This table gathers calculated ionisation energy, electron affinity and minimum direct gap for 15 single layers. The calculations were done in VASP with PBE. The calculations start from structures that had already been relaxed with PBEsol.

```json
[
  {"crystal": "SbP", "ionisation energy (eV)": 3.948, "electron affinity (eV)": 3.7, "minimum direct gap (eV)": 0.309},
  {"crystal": "AsP", "ionisation energy (eV)": 4.482, "electron affinity (eV)": 3.9, "minimum direct gap (eV)": 0.731},
  {"crystal": "W2MoTe6", "ionisation energy (eV)": 4.737, "electron affinity (eV)": 3.6, "minimum direct gap (eV)": 1.176},
  {"crystal": "GeP", "ionisation energy (eV)": 5.598, "electron affinity (eV)": 3.9, "minimum direct gap (eV)": 1.796},
  {"crystal": "IrBr3", "ionisation energy (eV)": 5.654, "electron affinity (eV)": 3.8, "minimum direct gap (eV)": 1.837},
  {"crystal": "CoPS4", "ionisation energy (eV)": 5.692, "electron affinity (eV)": 4.9, "minimum direct gap (eV)": 1.044},
  {"crystal": "GeSnSe4", "ionisation energy (eV)": 5.698, "electron affinity (eV)": 5.4, "minimum direct gap (eV)": 0.421},
  {"crystal": "W2MoS6", "ionisation energy (eV)": 5.739, "electron affinity (eV)": 3.9, "minimum direct gap (eV)": 1.859},
  {"crystal": "AlPS4", "ionisation energy (eV)": 6.189, "electron affinity (eV)": 4.1, "minimum direct gap (eV)": 2.218},
  {"crystal": "SbBrO", "ionisation energy (eV)": 6.363, "electron affinity (eV)": 4.6, "minimum direct gap (eV)": 1.901},
  {"crystal": "GeSnS4", "ionisation energy (eV)": 6.466, "electron affinity (eV)": 5.4, "minimum direct gap (eV)": 1.209},
  {"crystal": "NbAgCl6", "ionisation energy (eV)": 6.598, "electron affinity (eV)": 5.3, "minimum direct gap (eV)": 1.453},
  {"crystal": "AlBr3", "ionisation energy (eV)": 7.006, "electron affinity (eV)": 2.9, "minimum direct gap (eV)": 4.142},
  {"crystal": "ZnWO4", "ionisation energy (eV)": 7.604, "electron affinity (eV)": 4.0, "minimum direct gap (eV)": 3.779},
  {"crystal": "GeSnO4", "ionisation energy (eV)": 8.415, "electron affinity (eV)": 5.4, "minimum direct gap (eV)": 3.198}
]
```

AlBr3 has the largest minimum direct gap here, 4.142 eV, while SbP has the smallest minimum direct gap, 0.309 eV. On the whole, the ionisation energy goes up with the minimum direct gap: where the minimum direct gap is larger, the ionisation energy tends to be higher too. Not every pair fits. W2MoTe6 has a minimum direct gap of 1.176 eV and GeSnSe4 one of 0.421 eV, so the minimum direct gap of W2MoTe6 is larger, but the ionisation energy of W2MoTe6 is lower: 4.737 eV, compared with 5.698 eV for GeSnSe4. If we split the table, the 3 crystals that contain oxygen come to a mean minimum direct gap of 2.959 eV, compared with 1.516 eV for the others.